# Crystals of space group R-3m: volume per atom and lattice thermal conductivity at 300 K

Here are calculated values for 9 crystals of space group R-3m, covering volume per atom and lattice thermal conductivity at 300 K, obtained with PET-MAD-S 1.6 using UPET 0.3.1. The mean atomic mass does not depend on the calculations at all, as it is fixed by the formula.

```
crystal,mean atomic mass (u),volume per atom (Å³),lattice thermal conductivity at 300 K (W/(m K))
B6P,13.69,8.73,136.65
KScO2,29.01,13.68,9.51
CdCN2,38.11,13.19,5.56
KYO2,40.00,16.13,7.49
ScGa2InN4,44.41,10.64,5.00
KLaO2,52.50,18.53,4.80
SiSn,73.40,27.26,13.62
NaInSe2,73.94,24.02,1.99
NaLaSe2,79.96,28.24,2.79
```

The lattice thermal conductivity at 300 K spans from 1.99 W/(m K) for NaInSe2 up to 136.65 W/(m K) for B6P. There is a general tendency for the lattice thermal conductivity at 300 K to be lower where the mean atomic mass is higher, with some exceptions. One pair that goes against the trend is SiSn and CdCN2. The mean atomic mass is 73.40 u for SiSn and 38.11 u for CdCN2, while the lattice thermal conductivity at 300 K is 13.62 W/(m K) and 5.56 W/(m K), so the lattice thermal conductivity at 300 K of SiSn is higher despite its higher mean atomic mass. The series KScO2 9.51 W/(m K), KYO2 7.49 W/(m K), KLaO2 4.80 W/(m K) changes only one element, moving down a group, and the lattice thermal conductivity at 300 K decreases each time.